### Calculated mean nearest-neighbour distances for crystals of four elements

For 16 crystals of four elements, mean nearest-neighbour distances were calculated with PBE using VASP and are tabulated below. The mean atomic mass is not calculated but follows from the formula.

| crystal | mean atomic mass (u) | mean nearest-neighbour distance (Å) |
|---|---|---|
| Ga3InSbP3 (Pmm2) | 67.33 | 2.4548 |
| In2Cu3PdSn2 (Pm) | 95.51 | 2.7054 |
| ZrHf3Si4S4 (I4mm) | 72.27 | 2.5993 |
| Al3Ga4InO12 (R3) | 33.33 | 1.9249 |
| BaZr2SnO6 (P4/mmm) | 53.45 | 2.2692 |
| CsRb2Sn3Br9 (P-3m1) | 91.94 | 3.1387 |
| YScInN3 (Cmmm) | 48.45 | 2.2731 |
| AlGaAsN (P3m1) | 46.41 | 2.1023 |
| ZrSi5Ge3C3 (P3m1) | 40.46 | 2.0736 |
| CoAgSO (R3m) | 53.72 | 2.2080 |
| AlGa5PN5 (Cm) | 39.72 | 1.9894 |
| LiSc2AuO4 (C2/m) | 44.73 | 1.9933 |
| ZnSnTeC (I2_12_12_1) | 80.93 | 2.3032 |
| CdHgIr2O6 (Amm2) | 79.34 | 2.0956 |
| NaAg2SbS4 (I-42m) | 61.09 | 2.4891 |
| Li8Ge2SO7 (Pm) | 19.16 | 1.8865 |

- The mean nearest-neighbour distance is largest for CsRb2Sn3Br9 (3.1387 Å) and smallest for Li8Ge2SO7 (1.8865 Å).
- Mean nearest-neighbour distance and mean atomic mass tend to rise together.
- Compared with CdHgIr2O6, YScInN3 has the larger mean nearest-neighbour distance (2.2731 Å against 2.0956 Å), yet its mean atomic mass of 48.45 u is lower than the 79.34 u of CdHgIr2O6.
- AlGaAsN and CdHgIr2O6 have nearly the same mean nearest-neighbour distance (2.1023 Å and 2.0956 Å) but a clearly different mean atomic mass (46.41 u and 79.34 u).